The table lists 14 crystals that contain germanium with their density and minimum optical phonon frequency. All values were calculated with PBE in VASP.

```
crystal,structure,density (g/cm³),min. optical phonon at Γ (cm⁻¹)
Hf2GeO6,Immm,9.273,-286
ZnGeO2,R-3m,5.938,-138
Ge2SnS3,Immm,4.588,-122
Ca3GeO,Pm-3m,3.252,-44
K2Ge2SbP,P3m1,3.524,38
CdGeAsN,P3m1,5.630,71
ZrTiGe2,P4/mmm,6.147,90
NiPdSiGe,Pmn2_1,7.632,94
Si7GeC8,P3m1,3.543,98
GeSnO4,Pmn2_1,6.335,114
Co2SiGe,P4/mmm,7.754,134
Si2GeSnO8,P2/m,5.454,148
GeO2,rutile,5.937,151
Si2GeN4,I-42d,4.240,201
```

There is no clear link between minimum optical phonon frequency and density in this table. The highest density belongs to Hf2GeO6, with 9.273 g/cm³. The lowest density belongs to Ca3GeO, with 3.252 g/cm³. Read the minus signs with care. A negative entry here is an imaginary frequency, and it tells us that the structure is unstable as it stands.